**Crystals that contain ruthenium compared by mean nearest-neighbour distances**

The table lists the mean nearest-neighbour distances of 14 crystals that contain ruthenium, calculated with CHGNet 0.3.0 in the chgnet package. The mean atomic mass is not a calculated result but follows from the formula.

\begin{tabular}{lrr}
\hline
crystal & mean nearest-neighbour distance (Å) & mean atomic mass (u) \\
\hline
ZrRu (CsCl type) & 2.84 & 96.1 \\
IrRu (WC type) & 2.69 & 146.6 \\
PtRu2 (CdI2 type) & 2.65 & 132.4 \\
RuSi (CsCl type) & 2.54 & 64.6 \\
Fe2NiRu (P4/mmm) & 2.51 & 67.9 \\
RuGe (P2\_13) & 2.50 & 86.8 \\
RuSe2 (rutile) & 2.47 & 86.3 \\
TaRuS4 (P2\_1/c) & 2.38 & 68.4 \\
Sr2RuS2O2 (I4/mmm) & 2.37 & 53.2 \\
Ni3RuSi4 (Pm) & 2.33 & 48.7 \\
RuS2 (rutile) & 2.31 & 55.1 \\
RuSnPb2O6 (P4/mmm) & 2.18 & 73.0 \\
La2TiRuO6 (P4/mmm) & 2.12 & 52.3 \\
Co2RuO4 (Imma) & 1.97 & 40.4 \\
\hline
\end{tabular}

Of all entries, ZrRu has the largest mean nearest-neighbour distance, at 2.84 Å, and Co2RuO4 the smallest, at 1.97 Å. Looking across the table, mean atomic mass and mean nearest-neighbour distance mostly move together, a higher mean atomic mass usually meaning a larger mean nearest-neighbour distance. Compare RuSe2 and RuSi: RuSe2 has the higher mean atomic mass, 86.3 u against 64.6 u, yet its mean nearest-neighbour distance of 2.47 Å is smaller than the 2.54 Å found for RuSi.

As with all such calculations, it remains open whether all of these crystals can be made. Several exist only on paper.